## Calculated band gaps of crystals of space group Immm that contain oxygen

The following table gives the band gaps of 9 crystals of space group Immm that contain oxygen, as calculated in Quantum ESPRESSO with PBEsol. The crystal structures had been relaxed with PBE before these calculations were run. Unlike the other columns, the mean atomic mass comes from the formula alone, not from the calculations.

```
crystal,band gap (eV),mean atomic mass (u)
NaO,1.795,19.5
Sr2CuO3,0.000,47.8
ZrSi2SnO8,2.145,32.8
HfTi3O8,1.948,37.5
Na2CuO2,0.000,28.3
Zr3HfO8,3.565,48.3
ZrHf3O8,3.692,62.9
Ba2PdO3,0.000,71.5
Zr2NbO6,0.000,41.3
```

In this table, the band gap and the mean atomic mass show no clear relation to each other. Of the crystals in the table, 3 contain hafnium. Their mean band gap is 3.068 eV, while the remaining crystals average 0.657 eV.